**Crystals of three elements compared by minimum direct gap and formation energy**

This table gives calculated minimum direct gap and formation energy of 13 crystals of three elements. The calculations were done with PBE in CP2K. Mean atomic mass follows from the formula alone and is not a result of the calculations.

| crystal | mean atomic mass (u) | minimum direct gap (eV) | formation energy (eV/atom) |
|---|---|---|---|
| Cd7Te5Se2 (R3m) | 113.1 | 0.23 | -0.5062 |
| Sc2Sn2Se5 (Cm) | 80.2 | 1.16 | -1.0620 |
| Hf5GeN8 (Pm) | 76.9 | 1.33 | -1.3360 |
| Lu2In3N5 (Immm) | 76.4 | 0.33 | -0.5409 |
| LuTaO4 (P2_1) | 70.0 | 3.41 | -3.2124 |
| Al2SbAs (Pmn2_1) | 62.7 | 1.04 | -0.3237 |
| Lu2MgO4 (I4/mmm) | 62.6 | 3.27 | -2.9203 |
| ScAuO3 (C2/c) | 58.0 | 1.02 | -1.7208 |
| NbBiO5 (Cc) | 54.6 | 0.69 | -1.5787 |
| ScInO3 (R32) | 41.6 | 2.87 | -2.4858 |
| Zr3GeO8 (Amm2) | 39.5 | 2.43 | -2.8261 |
| Zr3TiO8 (I-42m) | 37.5 | 3.49 | -3.3151 |
| Sc2GaN3 (P-3m1) | 33.6 | 2.00 | -1.3181 |

Zr3TiO8 has the largest minimum direct gap in the table (3.49 eV), and Cd7Te5Se2 has the smallest minimum direct gap (0.23 eV). A higher formation energy tends to come with a smaller minimum direct gap. The trend does not always hold. Sc2Sn2Se5 has a higher formation energy than NbBiO5 (-1.0620 eV/atom against -1.5787 eV/atom), yet its minimum direct gap is larger: 1.16 eV compared with 0.69 eV. The mean minimum direct gap is 2.45 eV among the 7 crystals that contain oxygen and 1.01 eV among the others.